This record gives calculated bulk modulus, shortest interatomic distance and minimum direct gap for 6 crystals that contain fluorine. The calculations were run in the unnamed plane-wave code with PBEsol.

```
crystal,bulk modulus (GPa),shortest distance (Å),minimum direct gap (eV)
TaO2F (P4_2/mmc),193,1.927,2.5
YOF (P4/nmm),135,2.224,5.3
ZnF2 (rutile),108,2.027,3.5
KNiF3 (cubic perovskite),85,2.001,0.8
SrF2 (fluorite),73,2.493,7.0
RbMnF3 (cubic perovskite),69,2.111,2.0
```

Of all entries, SrF2 had the largest minimum direct gap (7.0 eV) and KNiF3 the smallest (0.8 eV). Crystals with a larger minimum direct gap generally had a larger shortest interatomic distance as well. Against the tendency, TaO2F shows a larger minimum direct gap than KNiF3 (2.5 eV vs. 0.8 eV), while its shortest interatomic distance is smaller (1.927 Å vs. 2.001 Å).